**Crystals of space group R-3: density and formation energy**

For 15 crystals of space group R-3 we calculated the density and formation energy with PBEsol, using ABINIT 10.8.3, and collected the results in the table below.

| crystal | density (g/cm³) | formation energy (eV/atom) |
|---|---|---|
| AlInO3 | 6.0 | −2.320 |
| LiTaO3 | 7.0 | −2.742 |
| SiGe3O8 | 6.2 | −1.767 |
| Li2MoGeO6 | 4.9 | −1.973 |
| MgSnO3 | 5.6 | −2.137 |
| CaCdC2O6 | 3.9 | −1.877 |
| AlGaO3 | 5.3 | −2.520 |
| TiZnO3 | 5.3 | −2.479 |
| CaZnC2O6 | 3.5 | −1.917 |
| Ga2O3 | 6.1 | −1.863 |
| YScO3 | 4.7 | −3.601 |
| Na2NbSbO6 | 5.0 | −2.075 |
| MgSiO3 | 3.8 | −2.834 |
| Sr2ScTaO6 | 6.4 | −3.310 |
| Ti3SiO8 | 4.7 | −2.834 |

Knowing the formation energy of a crystal in this table tells you little about its density. SiGe3O8 has the highest formation energy in the table, at −1.767 eV/atom. The lowest formation energy belongs to YScO3, at −3.601 eV/atom. CaCdC2O6 (−1.877 eV/atom) and Ga2O3 (−1.863 eV/atom) are close in formation energy, but their densities differ clearly, at 3.9 g/cm³ and 6.1 g/cm³. Keep in mind that these calculations say nothing about whether each crystal can be made. Some have never been made and exist only on paper.